The maximum zone-centre phonon frequency without LO shift, elastic constant C13 and mean nearest-neighbour distance of crystals of space group P3m1 that contain tin

The table below lists the maximum zone-centre phonon frequency without LO shift, elastic constant C13 and mean nearest-neighbour distance of 7 crystals of space group P3m1 that contain tin, all calculated with SevenNet-0 in SevenNet.

| crystal | max. phonon at Γ, no LO shift (cm⁻¹) | C13 (GPa) | mean nearest-neighbour distance (Å) |
|---|---|---|---|
| RbTlSnF6 | 516.72 | 14.9 | 2.229 |
| KTlSnF6 | 518.26 | 15.8 | 2.205 |
| Si7Ge3Sn2 | 418.89 | 41.9 | 2.432 |
| ZrHfSnSe6 | 164.92 | 50.9 | 2.793 |
| Al2Cu2Au3Sn2 | 252.60 | 50.9 | 2.684 |
| ZrHfSnS6 | 278.77 | 79.6 | 2.673 |
| ZrHfSnO6 | 563.04 | 181.3 | 2.205 |

In this set, the elastic constant C13 does not follow the mean nearest-neighbour distance in any obvious way. Of all the crystals here, ZrHfSnO6 has the highest elastic constant C13 (181.3 GPa) and RbTlSnF6 the lowest (14.9 GPa).